**Table of minimum direct gaps: crystals that contain barium**

For 11 crystals that contain barium, the table shows minimum direct gaps. These are results of B3LYP calculations run in VASP 6.6.1. Geometries come from an earlier relaxation with r2SCAN. The mean atomic mass comes from the formula, not from the calculations.

```
crystal,structure,mean atomic mass (u),minimum direct gap (eV)
BaZrTi2O7,Imma,39.66,4.25
Ba3HfTi2O9,Pmm2,55.35,4.26
BaCaTi2O6,P4/mmm,36.91,3.81
BaHfTi2O7,Imma,47.60,4.36
BaTi2SnO7,Imma,42.16,2.98
Ba2HfTiO6,Pmm2,59.70,4.39
BaTiSO2,P4/mmm,49.85,2.12
Ba4Ti3O10,Cmce,50.17,3.77
Ba3SeS2,P-3m1,92.51,3.59
Ba3Sr5Ti8O24,P4/mmm,40.43,3.52
BaLaTiAlO6,F-43m,44.71,4.68
```

The mean atomic mass and the minimum direct gap show no obvious connection here. The smallest minimum direct gap is that of BaTiSO2, 2.12 eV. The largest is that of BaLaTiAlO6, 4.68 eV. Among the crystals, the 3 that contain hafnium average 4.34 eV in minimum direct gap. The others average 3.59 eV. For BaTiSO2 and Ba4Ti3O10 the mean atomic mass is nearly equal, 49.85 u against 50.17 u, whilst the minimum direct gap is 2.12 eV against 3.77 eV. These calculations say nothing about whether each crystal can be made. Some have only ever existed on paper.